The table below holds the volume per atom and density for 15 crystals that contain nickel. All values are computed with PBE in the unnamed code.

| crystal | structure | volume per atom (Å³) | density (g/cm³) |
|---|---|---|---|
| MnCo6Ni5 | P3m1 | 10.87 | 8.94 |
| Mn2Al2CoNiSi2 | P-4m2 | 11.30 | 6.20 |
| TiCo4Ni3Si4 | Pm | 11.35 | 6.97 |
| Al4Ni5Cu7 | P-43m | 11.99 | 7.32 |
| YNiC2 | Amm2 | 12.25 | 5.82 |
| CoNiSi4 | R-3m | 13.00 | 4.90 |
| Ni8Si3Ge5 | Pm | 13.16 | 7.23 |
| Ni7PdSi4Ge4 | Pm | 13.35 | 7.15 |
| CoNiGe2 | Pmc2_1 | 13.49 | 8.09 |
| NiIrSiGe | Pmm2 | 13.54 | 10.78 |
| In2Ni3Cu | P-6m2 | 14.43 | 9.00 |
| Ni3Au3Sn2 | R-3m | 16.74 | 12.45 |
| Ba4FeNiO8 | Pc | 17.14 | 5.48 |
| ZrNiSn | half-Heusler | 19.38 | 7.67 |
| CdNi3Ge4Se8 | Pm | 23.54 | 5.34 |

I find the largest volume per atom for CdNi3Ge4Se8 (23.54 Å³) and the smallest volume per atom for MnCo6Ni5 (10.87 Å³). The density and the volume per atom do not follow each other in any clear way here. The density of a crystal follows from two numbers: the mean atomic mass and the volume per atom. Dividing the first (in u) by the second (in Å³) and multiplying by 1.6605 gives g/cm³. I split the table into the 5 crystals that contain cobalt and the others. The mean volume per atom is 12.00 Å³ for the first group and 15.55 Å³ for the second.